### Calculated mean nearest-neighbour distance, formation energy and density of states near the Fermi level for crystals of space group P4/mmm that contain mercury

This entry gives mean nearest-neighbour distance, formation energy and density of states near the Fermi level for 9 crystals of space group P4/mmm that contain mercury. The values come from PBEsol calculations in VASP 6.6.1.

```
crystal     mean nearest-neighbour distance (Å)  formation energy (eV/atom)  DOS within 0.2 eV of the Fermi level (states/eV per atom)
Cd2Hg2SeO3                                 2.28                       -0.44                                                       0.18
BeHgS2                                     2.57                       -0.03                                                       0.25
Zn4HgAs3                                   2.62                        0.02                                                       0.29
HgPbS2                                     2.83                       -0.27                                                       0.23
HgPbSe2                                    2.94                       -0.29                                                       0.27
NaSc2HgTe4                                 2.97                       -0.82                                                       0.32
HgSiSb2                                    3.03                        0.24                                                       0.42
HgPbTe2                                    3.11                       -0.17                                                       0.38
Sr5AlHg4                                   3.39                       -0.49                                                       0.62
```

- The density of states near the Fermi level follows the mean nearest-neighbour distance in most cases. A larger mean nearest-neighbour distance tends to mean a higher density of states near the Fermi level.
- An example that breaks the trend is HgPbS2, whose mean nearest-neighbour distance of 2.83 Å is larger than the 2.57 Å of BeHgS2, but whose density of states near the Fermi level of 0.23 states/eV per atom is lower than the 0.25 states/eV per atom of BeHgS2.
- Density of states near the Fermi level ranges from 0.18 states/eV per atom for Cd2Hg2SeO3 to 0.62 states/eV per atom for Sr5AlHg4.